# Computed transverse speed of sound, lattice parameter a, minimum optical phonon frequency and longitudinal speed of sound for a set of crystals of space group I-4m2 that contain nitrogen

Listed below are 13 crystals of space group I-4m2 that contain nitrogen with their transverse speed of sound, lattice parameter a, minimum optical phonon frequency and longitudinal speed of sound. All values were computed with SevenNet-l3i5 using SevenNet.

```json
[
  {"crystal": "YSc2InN4", "transverse speed of sound (km/s)": 4.23, "a (Å)": 4.693, "min. optical phonon at Γ (cm⁻¹)": 145, "longitudinal speed of sound (km/s)": 7.4},
  {"crystal": "Zr2HfTiN4", "transverse speed of sound (km/s)": 3.92, "a (Å)": 4.525, "min. optical phonon at Γ (cm⁻¹)": 140, "longitudinal speed of sound (km/s)": 7.2},
  {"crystal": "Al3P2N", "transverse speed of sound (km/s)": 4.06, "a (Å)": 3.615, "min. optical phonon at Γ (cm⁻¹)": 135, "longitudinal speed of sound (km/s)": 7.5},
  {"crystal": "ZrHf2TiN4", "transverse speed of sound (km/s)": 3.54, "a (Å)": 4.504, "min. optical phonon at Γ (cm⁻¹)": 125, "longitudinal speed of sound (km/s)": 6.5},
  {"crystal": "Hf2TiNbN4", "transverse speed of sound (km/s)": 3.16, "a (Å)": 4.457, "min. optical phonon at Γ (cm⁻¹)": 113, "longitudinal speed of sound (km/s)": 6.3},
  {"crystal": "Zr2HfNbN4", "transverse speed of sound (km/s)": 3.48, "a (Å)": 4.553, "min. optical phonon at Γ (cm⁻¹)": 107, "longitudinal speed of sound (km/s)": 6.8},
  {"crystal": "ZrHf2NbN4", "transverse speed of sound (km/s)": 3.12, "a (Å)": 4.535, "min. optical phonon at Γ (cm⁻¹)": 104, "longitudinal speed of sound (km/s)": 6.2},
  {"crystal": "Ta2Mo2CN", "transverse speed of sound (km/s)": 2.58, "a (Å)": 4.291, "min. optical phonon at Γ (cm⁻¹)": 97, "longitudinal speed of sound (km/s)": 5.2},
  {"crystal": "YSc2Ga2N5", "transverse speed of sound (km/s)": 3.36, "a (Å)": 3.423, "min. optical phonon at Γ (cm⁻¹)": 88, "longitudinal speed of sound (km/s)": 6.9},
  {"crystal": "ZrHf2TaN4", "transverse speed of sound (km/s)": 2.83, "a (Å)": 4.527, "min. optical phonon at Γ (cm⁻¹)": 80, "longitudinal speed of sound (km/s)": 5.8},
  {"crystal": "Hf2NbMoN4", "transverse speed of sound (km/s)": 2.50, "a (Å)": 4.514, "min. optical phonon at Γ (cm⁻¹)": 70, "longitudinal speed of sound (km/s)": 5.8},
  {"crystal": "Hf2NbAlN4", "transverse speed of sound (km/s)": 2.93, "a (Å)": 4.444, "min. optical phonon at Γ (cm⁻¹)": 68, "longitudinal speed of sound (km/s)": 6.2},
  {"crystal": "AlGa4As4N", "transverse speed of sound (km/s)": 2.35, "a (Å)": 3.890, "min. optical phonon at Γ (cm⁻¹)": 50, "longitudinal speed of sound (km/s)": 4.6}
]
```

The longitudinal speed of sound and the transverse speed of sound broadly increase together across the table. The trend does not hold for YSc2Ga2N5 against ZrHf2TiN4. Although YSc2Ga2N5 has a higher longitudinal speed of sound, 6.9 km/s compared with 6.5 km/s, its transverse speed of sound of 3.36 km/s is lower than the 3.54 km/s of ZrHf2TiN4.